Listed here are 14 single layers with their net spin moment per atom and band gap. These are calculated values, obtained with PBEsol in GPAW 26.7.0, not measurements. All structures were first relaxed with rev-vdW-DF2. Only then were the listed properties calculated, with a different method.

```
crystal      net moment per atom (μB)  band gap (eV)
MnCl2                             1.7            1.9
FeCl2                             1.3            0.0
FeI2                              1.3            0.0
Fe2AsCl                           1.2            0.0
FeTe                              1.0            0.0
Mn2As3P2Cl3                       0.8            0.0
CrTeSe                            0.8            0.0
CrBr3                             0.8            1.5
NiI2                              0.7            0.2
MnGeCl6                           0.6            0.8
CrGaS2Br2                         0.5            0.4
NbCrTe4                           0.4            0.0
V3Te3Se2S                         0.3            0.0
MoCl3                             0.2            0.4
```

In this table the band gap and the net spin moment per atom show no clear relation to each other. Averaged over the 4 crystals that contain iron, the net spin moment per atom is 1.2 μB, compared with 0.7 μB for the rest.